Here I collect 18 crystals of space group P4/mmm that contain molybdenum together with their Young's modulus, elastic constant C11 and Poisson's ratio. All values come from my own PET-OMAD-S calculations in UPET.

| crystal | Young's modulus (GPa) | C11 (GPa) | Poisson's ratio |
|---|---|---|---|
| YMo4N5 | 71.9 | 132 | 0.4054 |
| Ti2Al5Mo | 170.2 | 171 | 0.2669 |
| AgMo3 | 154.4 | 257 | 0.3707 |
| TiTaMo2 | 91.7 | 258 | 0.4167 |
| TiTa4Mo5 | 117.7 | 292 | 0.4028 |
| Ta5W4Mo | 161.3 | 310 | 0.3827 |
| TaNbMo2 | 151.4 | 319 | 0.3789 |
| Ba2TiMoO6 | 253.5 | 325 | 0.2653 |
| PtWMo2 | 296.5 | 378 | 0.3387 |
| WMoSi4 | 388.8 | 382 | 0.1879 |
| TiRu6Mo | 312.8 | 384 | 0.3085 |
| WMo3 | 267.2 | 433 | 0.3344 |
| TiMoN2 | 308.4 | 438 | 0.3282 |
| ZrMoN2 | 332.0 | 448 | 0.3076 |
| TiMoC2 | 386.2 | 481 | 0.2686 |
| HfMoN2 | 359.6 | 487 | 0.3135 |
| ZrMoCN | 349.6 | 505 | 0.2706 |
| AlMoN2 | 270.9 | 572 | 0.3557 |

As a rough rule, the higher the Poisson's ratio, the lower the Young's modulus, with some exceptions. Compare HfMoN2 and Ba2TiMoO6. The Poisson's ratio is 0.3135 for HfMoN2 and 0.2653 for Ba2TiMoO6, the Young's modulus 359.6 GPa and 253.5 GPa. Here the crystal with the higher Poisson's ratio has the higher Young's modulus, contrary to the trend.

Likewise, TiMoN2 has a higher Poisson's ratio than Ti2Al5Mo, at 0.3282 compared with 0.2669, while its Young's modulus, 308.4 GPa, is higher than that of Ti2Al5Mo, which is 170.2 GPa. Going down the group in the series TiMoN2 0.3282, ZrMoN2 0.3076, HfMoN2 0.3135, the Poisson's ratio does not move steadily in one direction.